Elastic constant C12 and maximum zone-centre phonon frequency without LO shift for crystals that contain carbon

The elastic constant C12 and maximum zone-centre phonon frequency without LO shift of 18 crystals that contain carbon in this table come from MACE-MPA-0 calculations in MACE.

| crystal | structure | C12 (GPa) | max. phonon at Γ, no LO shift (cm⁻¹) |
|---|---|---|---|
| Ti2AsC | R-3m | 114 | 516.55 |
| HfV2CN2 | P3m1 | 176 | 523.60 |
| Ta2NbSiC2 | I4mm | 188 | 535.57 |
| Si4SnC5 | P3m1 | 102 | 825.93 |
| TiTa2VC2 | P3m1 | 129 | 545.63 |
| TiCr2WC2 | P4mm | 259 | 624.08 |
| Zr2Hf2C3N | R3m | 147 | 646.37 |
| ScNbC2 | R-3m | 103 | 641.85 |
| SrGeCO | P3m1 | 57 | 491.12 |
| Ta2V2WC5 | R-3m | 207 | 640.35 |
| Cr2FeSnC | P4/mmm | 32 | 563.23 |
| Ca3TiAs2C | P-6m2 | 63 | 257.88 |
| Ti3W3C2N4 | P3m1 | 261 | 598.15 |
| Nb6WC2N5 | P3m1 | 243 | 549.05 |
| Co3HgC | Pm-3m | 119 | 456.10 |
| Mo2Si3C5 | P3m1 | 81 | 720.81 |
| HfTaWC | P-6m2 | 268 | 473.67 |
| TiVC | P3m1 | 116 | 561.40 |

Maximum zone-centre phonon frequency without LO shift ranges from 257.88 cm⁻¹ for Ca3TiAs2C to 825.93 cm⁻¹ for Si4SnC5. The elastic constant C12 does not follow the maximum zone-centre phonon frequency without LO shift in any clear way here.

These calculations do not show whether all of these crystals can be made. Some exist only on paper.